The following table reports calculated maximum shift of a host atom, outward shift of the neighbours and maximum gap near the Fermi level for 19 point defects in crystals that contain yttrium. The calculations were made with PBEsol, and the unnamed code was used throughout.

| crystal | crystal structure | defect | max. shift of a host atom (Å) | mean outward shift of neighbours (Å) | max. gap near the Fermi level (eV) |
|---|---|---|---|---|---|
| YCu3Te3 | R-3 | Cu vacancy, cell of 27 atoms | 0.25 | −0.04 | 0.468 |
| Y2TaNbO8 | C2 | Ta-on-Nb antisite, cell of 48 atoms | 0.03 | 0.01 | 3.700 |
| La3YO6 | P3m1 | La vacancy (site 1 of 3), cell of 39 atoms | 1.20 | 0.37 | 3.572 |
| YGaO3 | R32 | Ga-on-Y antisite, cell of 40 atoms | 0.35 | −0.18 | 2.871 |
| Y6ScGaN8 | C2/m | Sc-on-Y antisite (site 1 of 3), cell of 32 atoms | 0.28 | −0.08 | 0.305 |
| YSc2In2N5 | C2/m | Sc-on-In antisite, cell of 30 atoms | 0.09 | −0.06 | 1.294 |
| YAl6GaIn4N12 | P1 | N vacancy (site 2 of 12), cell of 23 atoms | 0.22 | −0.01 | 1.663 |
| Y2Sc4O9 | R3 | Sc-on-Y antisite (7-fold site), cell of 60 atoms | 0.14 | −0.10 | 3.645 |
| Y3Sc2Al3O12 | Ia-3d | Sc-on-Y antisite, cell of 80 atoms | 0.10 | −0.07 | 4.149 |
| Y3Sc4InN8 | Pmmm | Y-on-Sc antisite, cell of 32 atoms | 0.09 | 0.07 | 0.234 |
| YSiTe3 | – | Si vacancy, sheet, cell of 39 atoms | 1.41 | −0.54 | 0.434 |
| YPtSb | half-Heusler | Sb-on-Y antisite, cell of 24 atoms | 0.04 | −0.02 | 0.269 |
| YScInN3 | I4mm | N vacancy (next to 1 In, 4 Sc and 1 Y), cell of 29 atoms | 0.45 | 0.06 | 0.513 |
| La5YO9 | Cm | La vacancy (site 1 of 5), cell of 44 atoms | 0.95 | 0.29 | 3.908 |
| Y3Sc4GaN8 | Pmmm | Sc vacancy, cell of 31 atoms | 0.31 | 0.21 | 0.496 |
| YScSiO5 | C2 | O vacancy (site 2 of 10), cell of 31 atoms | 0.07 | 0.03 | 3.336 |
| Y2Ti2O7 | Fd-3m | Ti vacancy, cell of 43 atoms | 0.34 | 0.19 | 2.256 |
| YNbO4 | C2/c | O vacancy (3-fold site), cell of 23 atoms | 0.23 | −0.13 | 2.755 |
| LaYNb2O8 | C2 | Nb vacancy (site 2 of 2), cell of 23 atoms | 1.86 | −0.52 | 2.595 |

Comparison of the outward shift of the neighbours with the maximum gap near the Fermi level reveals no consistent tendency in either direction. The 10 crystals that contain oxygen have a mean maximum gap near the Fermi level of 3.279 eV, while the remaining crystals have a mean of 0.631 eV. The largest maximum gap near the Fermi level in the table belongs to the Sc-on-Y antisite in Y3Sc2Al3O12 (4.149 eV). The smallest is that of the Y-on-Sc antisite in Y3Sc4InN8 (0.234 eV).